Computed density and volume per atom of crystals of space group P6/mmm

Calculations with PBE in VASP supplied the density and volume per atom shown here for 11 crystals of space group P6/mmm. Unlike the other columns, the mean atomic mass comes directly from the formula, not from calculation.

```
crystal   density (g/cm³)  volume per atom (Å³)  mean atomic mass (u)
YNb2O5               3.95                 18.64                    44
ScI2Cl               3.13                 44.36                    84
ScSbTe3              4.58                 39.82                   110
Cd4Se                6.10                 28.78                   106
Sc5Mo                3.81                 23.30                    53
Bi6O                 8.91                 33.82                   181
RbGe5                4.83                 25.70                    75
CaZr3N2              5.55                 17.03                    57
CuH2                 5.71                  6.36                    22
ZrPd3Ge2             5.36                 28.69                    93
LiSe6                3.53                 32.34                    69
```

In general, a higher mean atomic mass goes with a larger volume per atom in this table. Cd4Se and ScI2Cl run against this tendency: Cd4Se has the higher mean atomic mass of the two (106 u against 84 u), yet its volume per atom is smaller (28.78 Å³ against 44.36 Å³).

The comparison of ZrPd3Ge2 with LiSe6 runs against the tendency too: mean atomic mass is 93 u for ZrPd3Ge2 and 69 u for LiSe6, so ZrPd3Ge2 has the higher mean atomic mass, but volume per atom is 28.69 Å³ for ZrPd3Ge2 and 32.34 Å³ for LiSe6, which makes it smaller for ZrPd3Ge2. Mean volume per atom: 35.83 Å³ for the 3 crystals that contain scandium, 23.92 Å³ for the others.